For 20 crystals of three elements, the minimum direct gaps were calculated with HSE03 using VASP. The results are tabulated below. Geometry: relaxed with PBEsol prior to the calculations recorded here. The mean atomic mass was added from the formula and did not come from the calculations.

| crystal | minimum direct gap (eV) | mean atomic mass (u) |
|---|---|---|
| NaMgF3 (Pnma) | 9.0 | 20.86 |
| LiCoO2 (R-3m) | 4.0 | 24.47 |
| NaScO2 (R-3m) | 6.3 | 24.99 |
| CaTiO3 (cubic perovskite) | 3.7 | 27.19 |
| GaAlN2 (P4/mmm) | 3.4 | 31.18 |
| Sr2TiO4 (I4/mmm) | 3.4 | 41.01 |
| GaCuO2 (P6_3/mmc) | 3.5 | 41.32 |
| ScAgO2 (P6_3/mmc) | 4.0 | 46.21 |
| HfTiO4 (I-4m2) | 3.7 | 48.39 |
| Cr2WSi6 (C222) | 1.2 | 50.70 |
| Al2SbP (P-4m2) | 1.1 | 51.67 |
| LuNbO4 (P-4m2) | 3.1 | 55.31 |
| ZnSiAs2 (I-42d) | 1.6 | 60.83 |
| Sr3SbCl3 (Pm-3m) | 2.2 | 70.14 |
| HfSnS4 (I-4) | 2.5 | 70.91 |
| LaLuO3 (P-6m2) | 3.2 | 72.38 |
| Ge2TeS (Cm) | 0.6 | 76.23 |
| InAlSb2 (P3m1) | 1.0 | 96.33 |
| ScAuSe2 (P3m1) | 0.6 | 99.97 |
| TaFeSb (half-Heusler) | 2.3 | 119.52 |

Crystals with a higher mean atomic mass mostly had a smaller minimum direct gap. LaLuO3 and Cr2WSi6 were one exception. Although LaLuO3 had the higher mean atomic mass (72.38 u, against 50.70 u for Cr2WSi6), its minimum direct gap of 3.2 eV was larger than the 1.2 eV of Cr2WSi6.